Using VASP 6.6.1 at the PBE level, we obtain the change in volume per atom and substitution energy for 15 hafnium-doped crystals. The table below summarizes them.

| crystal | crystal structure | defect | change in volume (%) | substitution energy (eV) |
|---|---|---|---|---|
| CrH2 | fluorite | Hf-doped, cell of 24 atoms | 6.48 | −1.573 |
| LaB4C2 | Amm2 | Hf-doped, cell of 28 atoms | −1.23 | 2.584 |
| LaHg | CsCl type | Hf-doped, cell of 32 atoms | −1.95 | 1.718 |
| SrTi2PbO6 | I4mm | Hf-doped, cell of 30 atoms | 1.26 | −1.030 |
| TiCo6W | P4/mmm | Hf-doped, cell of 32 atoms | 1.28 | 0.229 |
| ZrTiO4 | I-4m2 | Hf-doped, cell of 30 atoms | −0.30 | −0.390 |
| La2O3 | P-3m1 | Hf-doped, cell of 30 atoms | −2.58 | 2.047 |
| Ba2ZrTiO6 | P4mm | Hf-doped, cell of 40 atoms | −0.35 | −0.396 |
| Y3SiBrN4 | P-43m | Hf-doped, cell of 36 atoms | −1.00 | 1.504 |
| Sr2TiTaO6 | P4/mmm | Hf-doped, cell of 40 atoms | 1.70 | −0.538 |
| TiSi2 | Fddd | Hf-doped, cell of 36 atoms | 1.30 | 0.349 |
| TiZn | CsCl type | Hf-doped, cell of 32 atoms | 1.04 | 0.082 |
| LaYAl2O6 | R32 | Hf-doped, cell of 40 atoms | −1.54 | 3.989 |
| TaNbN2 | P-6 | Hf-doped, cell of 36 atoms | 0.37 | −0.798 |
| Zr4H7O | P-43m | Hf-doped, cell of 24 atoms | −0.61 | 0.225 |

The table shows a general tendency for the change in volume per atom to drop as the substitution energy grows. One exception concerns Hf-doped TiSi2 and Hf-doped Ba2ZrTiO6: Hf-doped TiSi2 has the higher substitution energy, 0.349 eV compared with −0.396 eV, but its change in volume per atom, 1.30 %, is larger than the −0.35 % of Hf-doped Ba2ZrTiO6. A comparison of Hf-doped TiCo6W with Hf-doped ZrTiO4 gives one more exception. The substitution energy is higher for Hf-doped TiCo6W (0.229 eV) than for Hf-doped ZrTiO4 (−0.390 eV), but the change in volume per atom is larger for Hf-doped TiCo6W (1.28 %) than for Hf-doped ZrTiO4 (−0.30 %).